Computed values of Poisson's ratio and linear thermal expansion coefficient at 300 K for crystals of space group R32

For 7 crystals of space group R32, the Poisson's ratio and linear thermal expansion coefficient at 300 K were calculated with PET-OMAD-S, using UPET 0.3.1, and the results are collected in the following table.

```
crystal  Poisson's ratio  linear thermal expansion at 300 K (×10⁻⁶/K)
TaNb2N3             0.24                                            5
Mo3P2C              0.28                                            6
Ni3S2               0.32                                           10
TaW2N3              0.31                                            6
TaV2N3              0.21                                            5
Ni3Se2              0.31                                           12
Mo3PC2              0.26                                            5
```

As a rule, though not without exceptions, the Poisson's ratio is higher for those crystals whose linear thermal expansion coefficient at 300 K is larger. Exceptions do occur. For Ni3Se2, a linear thermal expansion coefficient at 300 K of 12 ×10⁻⁶/K is found together with a Poisson's ratio of 0.31, and for Ni3S2, a linear thermal expansion coefficient at 300 K of 10 ×10⁻⁶/K together with a Poisson's ratio of 0.32. Thus Ni3Se2 has the larger linear thermal expansion coefficient at 300 K, but its Poisson's ratio is lower. The highest Poisson's ratio in the table is found for Ni3S2, at 0.32, and the lowest Poisson's ratio for TaV2N3, at 0.21.